## Crystals of space group R3: density, bulk modulus and Young's modulus

The calculations used MACE-MPA-0 as implemented in MACE. They were carried out for 7 crystals of space group R3. The table gives the resulting density, bulk modulus and Young's modulus. Limitation: the calculations say nothing about whether the crystals can be made. Some exist only on paper.

```
crystal     density (g/cm³)  bulk modulus (GPa)  Young's modulus (GPa)
Co8Si7Ge               7.03               245.1                    321
Cr3ReSi4               7.28               214.4                    313
FeNi2PO6               5.30               210.4                    257
TiNi2SnO6              5.75               172.6                    207
Y3Al4InO12             4.92               174.2                    199
Li2TaOsO6              7.49               122.0                    185
ScRuBi2O6              8.11                96.1                    107
```

Crystals with a higher Young's modulus mostly have a higher bulk modulus as well. Compare TiNi2SnO6 with Y3Al4InO12. TiNi2SnO6 has the higher Young's modulus of the two, 207 GPa against 199 GPa. Its bulk modulus is still lower, 172.6 GPa against 174.2 GPa. This pair is an exception.